# Films with (110) faces that contain rhodium: calculated density of states near the Fermi level, mean nearest-neighbour distance and work function

This table holds calculated values, not measured ones: the density of states near the Fermi level, mean nearest-neighbour distance and work function of 8 films with (110) faces that contain rhodium, obtained with LDA in SIESTA 5.4.2.

```
crystal       crystal structure                     film  DOS within 0.2 eV of the Fermi level (states/eV per atom)  mean nearest-neighbour distance (Å)  work function (eV)
Ti2RhRu(110)                  –   9 Å, Rh at the surface                                                      0.637                               2.5693                4.39
ZrAlRh2(110)                  –   8 Å, Zr at the surface                                                      0.667                               2.5630                3.83
TiAlRh2(110)                  –   8 Å, Ti at the surface                                                      0.779                               2.5439                4.51
Al2PtRh(110)             P4/mmm                    4.4 Å                                                      0.504                               2.5408                4.97
AlRh(110)                     –   8 Å, Al at the surface                                                      0.403                               2.5223                4.87
AlFeRh2(110)                  –   8 Å, Fe at the surface                                                      0.744                               2.4969                4.87
Fe2RhRu(110)                  –   8 Å, Rh at the surface                                                      1.490                               2.4786                4.91
Cu3Rh(110)                    –  10 Å, Rh at the surface                                                      0.890                               2.4729                4.96
```

I find the largest work function for Al2PtRh(110), 4.97 eV, and the smallest for ZrAlRh2(110), 3.83 eV. On the whole, the work function is smaller where the mean nearest-neighbour distance is larger, though not in every case. The tendency does not hold for Al2PtRh(110) and AlFeRh2(110). The mean nearest-neighbour distance of Al2PtRh(110) is 2.5408 Å and that of AlFeRh2(110) is 2.4969 Å, but the work function of Al2PtRh(110), 4.97 eV, is larger than the 4.87 eV of AlFeRh2(110).